## Calculated formation energy and mean nearest-neighbour distance of crystals of space group Amm2

For 9 crystals of space group Amm2, the table shows the formation energy and mean nearest-neighbour distance. These were obtained from r2SCAN calculations in VASP.

```
crystal       formation energy (eV/atom)  mean nearest-neighbour distance (Å)
Y4ZrHfO10                         −3.890                                2.117
La3AlO6                           −3.571                                2.110
TaNb2VO10                         −2.776                                1.811
Al3CoNiCu                         −0.495                                2.464
Ta3B2C                            −0.403                                1.969
Cu4Hg2GeSnS8                      −0.382                                2.331
Al2Ga2Sb3P                        −0.276                                2.520
MgCd                              −0.080                                3.045
GaCu4Ag2Sn                         0.048                                2.602
```

As a tendency, the mean nearest-neighbour distance is larger in crystals whose formation energy is higher. This does not hold for every pair. Compare TaNb2VO10 with Y4ZrHfO10. The formation energy is higher for TaNb2VO10 (−2.776 eV/atom) than for Y4ZrHfO10 (−3.890 eV/atom). Still, the mean nearest-neighbour distance of TaNb2VO10 is smaller, at 1.811 Å against 2.117 Å. At the top of the range in mean nearest-neighbour distance stands MgCd, with 3.045 Å. At the bottom stands TaNb2VO10, with 1.811 Å.